# Crystals that contain nitrogen, calculated band gaps

Table lists 11 crystals that contain nitrogen with band gaps, calculated with revTPSS in VASP. Structures relaxed beforehand with r2SCAN+D3(BJ). Mean atomic mass: taken from the formula, not computed.

```
crystal	mean atomic mass (u)	band gap (eV)
AgS2N (Imm2)	46	0.00
CdSiN2 (P-6m2)	42	0.00
ZnSiN2 (P-6m2)	30	0.00
FeSn2C6N6 (P-3)	30	3.58
InB3P2N2 (P2_1/m)	30	0.00
InB5N6 (P-62m)	21	3.24
MgSiN2 (P-6m2)	20	0.00
AlB3P2N2 (P2_1/m)	19	1.00
GaB5N6 (P-62m)	17	4.01
ScB5N6 (P-62m)	15	2.40
AlB5N6 (P-62m)	14	4.00
```

Down the group, band gap does not change in one direction: AlB5N6 4.00 eV, GaB5N6 4.01 eV, InB5N6 3.24 eV. In most rows a larger band gap goes with a lower mean atomic mass. FeSn2C6N6 and MgSiN2 go against the trend. Band gap: 3.58 eV and 0.00 eV. Mean atomic mass: 30 u and 20 u, so the mean atomic mass of FeSn2C6N6 is higher. Crystals that contain silicon: 3, mean band gap 0.00 eV. All others: mean 2.28 eV.

Not all of these crystals are necessarily makeable. This type of calculation does not decide that, and some exist only on paper.